Density and formation energy for a set of crystals that contain cobalt

The table below lists the density and formation energy of 14 crystals that contain cobalt, all calculated with MACE-MPA-0 in MACE.

| crystal | density (g/cm³) | formation energy (eV/atom) |
|---|---|---|
| NbAl5Co4 (P4/mmm) | 6.130 | -0.554 |
| MnFeCoNi5 (Pmm2) | 8.490 | -0.085 |
| CoNi2Cu3 (Pmmm) | 8.889 | 0.015 |
| Mn2CoGe (F-43m) | 8.431 | -0.170 |
| ScCoPd (Imma) | 7.438 | -0.477 |
| VCoNiSi3 (R3m) | 5.194 | -0.383 |
| LaCoNi4 (Cmmm) | 8.294 | -0.217 |
| LaCo5 (P6/mmm) | 8.225 | -0.015 |
| YCoCuP2 (I-4m2) | 6.282 | -0.801 |
| Co6NiRu (Pmm2) | 9.410 | 0.066 |
| Co3Pd3PtW (P-4m2) | 13.219 | 0.012 |
| FeCoNi3Pt3 (P-4m2) | 13.896 | -0.124 |
| Co2GeP (P-6m2) | 7.225 | -0.309 |
| HfTaCo4Ge4 (Cmmm) | 10.396 | -0.244 |

The highest density in the table belongs to FeCoNi3Pt3 (13.896 g/cm³), the lowest to VCoNiSi3 (5.194 g/cm³). On the whole, the density is higher where the formation energy is higher. The trend does not hold for LaCo5 and HfTaCo4Ge4. With -0.015 eV/atom, LaCo5 has the higher formation energy (against -0.244 eV/atom for HfTaCo4Ge4), but its density is lower: 8.225 g/cm³ against 10.396 g/cm³.